Calculated effective electron mass and effective hole mass for crystals that contain tellurium

For 18 crystals that contain tellurium, effective electron mass and effective hole mass were computed using PBEsol in FLEUR, and the results are collected below. All calculations start from structures relaxed with PBE. Mean atomic mass follows from the chemical formula alone and is given for comparison. Caution: being calculated does not mean a crystal can be made. Some in this list exist only on paper.

\begin{tabular}{lrrrr}
\hline
crystal & structure & electron mass (mₑ) & hole mass (mₑ) & mean atomic mass (u) \\
\hline
CdTe & zinc blende & 0.043 & 0.115 & 120.0 \\
PbTe & rock salt & 0.128 & 0.123 & 167.4 \\
ZnCdTe2 & R3m & 0.054 & 0.136 & 108.2 \\
GaInHgTe4 & I-4 & 0.070 & 0.146 & 127.9 \\
NaAgTe & P4/nmm & 0.064 & 0.147 & 86.2 \\
ZnCdTe2 & P3m1 & 0.057 & 0.152 & 108.2 \\
Zn2CdTe3 & P3m1 & 0.058 & 0.157 & 104.3 \\
ZnCdTeSe & P3m1 & 0.062 & 0.161 & 96.1 \\
Zn2TeSe & P3m1 & 0.069 & 0.172 & 84.3 \\
ZnTe & wurtzite & 0.075 & 0.198 & 96.5 \\
MgZnCdTe3 & P3m1 & 0.090 & 0.210 & 97.5 \\
NaCuTe & P4/nmm & 0.083 & 0.215 & 71.4 \\
LiInTe2 & I4/mcm & 0.211 & 0.435 & 94.2 \\
Li2Te & antifluorite & 0.354 & 0.460 & 47.2 \\
NaLiTe & P4/nmm & 0.198 & 0.461 & 52.5 \\
RbInTe2 & I4/mcm & 0.316 & 0.720 & 113.9 \\
CsRbTeBr6 & F-43m & 0.471 & 1.938 & 91.7 \\
CsKTeCl6 & F-43m & 0.673 & 2.411 & 56.9 \\
\hline
\end{tabular}

A larger effective hole mass tends to come with a larger effective electron mass in this set. ZnCdTeSe and PbTe go against this: ZnCdTeSe has the larger effective hole mass (0.161 mₑ against 0.123 mₑ), yet its effective electron mass is smaller, 0.062 mₑ against 0.128 mₑ. At 2.411 mₑ, the effective hole mass of CsKTeCl6 is the largest in the set, while CdTe sits at the bottom with 0.115 mₑ.